The table below gives the distance to the site's neighbours, substitution energy and change in volume per atom of 13 bismuth-doped crystals, all calculated with PET-OMAD-S in UPET 0.3.1.

| crystal | crystal structure | defect | mean distance to neighbours (Å) | substitution energy (eV) | change in volume (%) |
|---|---|---|---|---|---|
| WSi2 | I4/mmm | Bi-doped, cell of 48 atoms | 2.740 | 4.171 | 2.115 |
| Cu2ZnSnSe4 | I-42m | Bi-doped, cell of 32 atoms | 2.683 | 1.619 | 1.657 |
| Si3Ge2 | R-3m | Bi-doped, cell of 30 atoms | 2.675 | 1.396 | 2.565 |
| NiPdSiGe | Pm | Bi-doped, cell of 32 atoms | 2.763 | 1.350 | 2.906 |
| ZnCdHg2Te4 | I-4 | Bi-doped, cell of 32 atoms | 3.019 | 1.169 | 2.059 |
| Ge4Te2SeS | Pm | Bi-doped, cell of 32 atoms | 2.943 | 1.057 | 1.366 |
| SiGe7 | P3m1 | Bi-doped, cell of 32 atoms | 2.701 | 1.022 | 3.054 |
| Cd3TeSe2 | P-3m1 | Bi-doped, cell of 24 atoms | 3.047 | 0.926 | 0.477 |
| Si7Ge3Sn2 | P3m1 | Bi-doped, cell of 36 atoms | 2.652 | 0.912 | 0.698 |
| SiGe2Sn | R3m | Bi-doped, cell of 32 atoms | 2.761 | 0.657 | 1.072 |
| Nb3Sn | Pm-3n | Bi-doped, cell of 32 atoms | 2.970 | 0.613 | 0.380 |
| TaPbS2 | P6_3/mmc | Bi-doped, cell of 32 atoms | 2.871 | 0.118 | -0.112 |
| MgPb2 | P-6m2 | Bi-doped, cell of 24 atoms | 3.340 | -0.074 | 0.326 |

Of the crystals in the table, Bi-doped SiGe7 has the largest change in volume per atom, 3.054 %, and Bi-doped TaPbS2 the smallest change in volume per atom, -0.112 %. As a tendency, a higher substitution energy goes with a larger change in volume per atom. Bi-doped Cu2ZnSnSe4 and Bi-doped SiGe7 go against this. The substitution energy of Bi-doped Cu2ZnSnSe4 is higher (1.619 eV against 1.022 eV), but its change in volume per atom is smaller (1.657 % against 3.054 %). Each defect is neutral, and its energy is taken relative to the pure elements with which atoms are exchanged.